Minimum direct gaps for a set of crystals of two elements

The table lists minimum direct gaps for 14 crystals of two elements, calculated with LDA in ABINIT 10.8.3. The geometries were taken from a previous relaxation with PBEsol. The column for mean atomic mass is computed from the formula alone.

| crystal | minimum direct gap (eV) | mean atomic mass (u) |
|---|---|---|
| PtAs2 (Pa-3) | 0.941 | 115 |
| PtS (P4_2/mmc) | 0.484 | 114 |
| Cs2S (Pnma) | 2.077 | 99 |
| SnO2 (rutile) | 0.822 | 50 |
| GaN (zinc blende) | 1.808 | 42 |
| ZrO2 (rutile) | 3.554 | 41 |
| GeO2 (rutile) | 1.522 | 35 |
| Si7Ge (Amm2) | 0.545 | 34 |
| TiO2 (rutile) | 1.832 | 27 |
| ScF3 (R-3c) | 6.192 | 25 |
| AlF3 (R-3c) | 7.657 | 21 |
| Be2C (antifluorite) | 4.068 | 10 |
| MgH2 (Pnma) | 3.067 | 9 |
| MgH2 (Pbcn) | 3.410 | 9 |

The minimum direct gap ranges from 0.484 eV for PtS to 7.657 eV for AlF3. Crystals with a higher mean atomic mass tend to have a smaller minimum direct gap. Cs2S and Si7Ge do not follow this tendency. Cs2S has the higher mean atomic mass (99 u against 34 u), but its minimum direct gap is larger (2.077 eV against 0.545 eV). ScF3 and MgH2 (Pnma) also depart from the tendency. ScF3 has the higher mean atomic mass, 25 u compared with 9 u, but its minimum direct gap of 6.192 eV is larger than the 3.067 eV of MgH2 (Pnma).